Values of formation energy and band gap for a set of crystals that contain oxygen

Here are 10 crystals that contain oxygen with their formation energy and band gap, calculated with PBE using VASP. As for the mean atomic mass, that is taken from the formula rather than calculated.

```
crystal,structure,formation energy (eV/atom),mean atomic mass (u),band gap (eV)
BaCaTi2O6,Cmcm,-3.104,36.91,1.9
Sr3ZrNb2O9,P-3m1,-2.990,45.59,0.0
TiSiO4,I-4,-2.925,23.32,4.0
BaSr2Nb3O9,P4/mmm,-2.858,49.02,0.0
Ti3GeO8,P2/m,-2.682,28.69,1.6
ZrSnO4,I4_1/a,-2.471,45.66,3.0
SrCd3O4,Pm-3m,-1.425,61.11,0.0
ZnCd3O4,P-6m2,-1.049,58.33,0.0
Cd2CuSnO4,Pmm2,-0.855,58.88,0.0
IrO2,rutile,-0.797,74.74,0.0
```

On the whole, the mean atomic mass rises with the formation energy in this table. TiSiO4 and BaCaTi2O6 go the other way. The formation energy is -2.925 eV/atom for TiSiO4 and -3.104 eV/atom for BaCaTi2O6, so higher for TiSiO4, but the mean atomic mass of TiSiO4 is lower, 23.32 u against 36.91 u. Comparing Ti3GeO8 with Sr3ZrNb2O9 also breaks the pattern. With -2.682 eV/atom, Ti3GeO8 has the higher formation energy of the two (against -2.990 eV/atom for Sr3ZrNb2O9), while its mean atomic mass of 28.69 u is lower than the 45.59 u of Sr3ZrNb2O9. IrO2 has the highest formation energy in the table, at -0.797 eV/atom, and BaCaTi2O6 the lowest, at -3.104 eV/atom. On average, the formation energy is -1.110 eV/atom for the 3 crystals that contain cadmium and -2.547 eV/atom for the others.